# Table of work function, band gap, surface energy and mean nearest-neighbour distance for films that contain aluminium

This table gives work function, band gap, surface energy and mean nearest-neighbour distance for 19 films that contain aluminium. Calculations done in VASP 6.6.1 at the PBE level.

\begin{tabular}{lrrrrrr}
\hline
crystal & crystal structure & film & work function (eV) & band gap (eV) & surface energy (J/m²) & mean nearest-neighbour distance (Å) \\
\hline
LaAlNiSb(100) & Pmn2\_1 & 6.3 Å & 3.723 & 0.0 & 0.852 & 2.66 \\
TiAlAs(010) & Fdd2 & 11.1 Å & 3.829 & 0.0 & 1.489 & 2.62 \\
EuAl4(100) & I4/mmm & 4.3 Å & 3.884 & 0.0 & 0.955 & 2.80 \\
AlAg(11-20) & R-3m & 5.9 Å & 3.967 & 0.0 & 0.779 & 2.67 \\
Ti2AlGa(110) & P4/mmm & 4.0 Å & 3.978 & 0.0 & 1.597 & 2.76 \\
YAlSi(110) & Cmcm & 14.9 Å & 3.984 & 0.0 & 1.404 & 2.73 \\
Al3In(0001) & P6\_3/mmc & 10.3 Å & 3.994 & 0.0 & 0.556 & 2.92 \\
GaAlN2(10-10) & R-3m & 5.1 Å & 4.006 & 0.0 & 1.961 & 1.83 \\
Al5Ag(100) & C2/m & 14.1 Å & 4.007 & 0.0 & 0.822 & 2.84 \\
Al3Ag(111) & Cu3Au type & 9.4 Å & 4.079 & 0.0 & 0.566 & 2.86 \\
Al2Cu(100) & C2/m & 20.1 Å & 4.194 & 0.0 & 0.843 & 2.64 \\
Al2Cu3(001) & C2/m & 12.9 Å & 4.197 & 0.0 & 1.374 & 2.53 \\
TaAl2Ni(100) & I-4m2 & 5.7 Å & 4.302 & 0.0 & 1.945 & 2.61 \\
Al2AgPd(110) & Heusler & 8.9 Å & 4.491 & 0.0 & 0.808 & 2.65 \\
Al2CoNi(110) & Pmm2 & 6.5 Å & 4.546 & 0.0 & 1.336 & 2.43 \\
Al2CoPt2(010) & Imm2 & 5.6 Å & 4.700 & 0.0 & 1.722 & 2.46 \\
Al3NiPt(11-20) & P3m1 & 8.3 Å & 4.721 & 0.0 & 1.492 & 2.47 \\
Al2PtRh(110) & P4/mmm & 8.8 Å & 4.752 & 0.0 & 1.143 & 2.55 \\
AlCu5(100) & C2/m & 6.3 Å & 4.767 & 0.0 & 1.327 & 2.56 \\
\hline
\end{tabular}

Crystals with a larger mean nearest-neighbour distance mostly have a lower surface energy. Not without exceptions. Ti2AlGa(110) and Al2PtRh(110) go against this. Mean nearest-neighbour distance: 2.76 Å for Ti2AlGa(110), 2.55 Å for Al2PtRh(110). Surface energy: 1.597 J/m² for Ti2AlGa(110), 1.143 J/m² for Al2PtRh(110). So Ti2AlGa(110) has the larger mean nearest-neighbour distance but the higher surface energy. Close in mean nearest-neighbour distance, not in surface energy. Al2Cu(100): 2.64 Å and 0.843 J/m². TaAl2Ni(100): 2.61 Å and 1.945 J/m². Largest value of mean nearest-neighbour distance is for Al3In(0001) (2.92 Å). Smallest is for GaAlN2(10-10) (1.83 Å).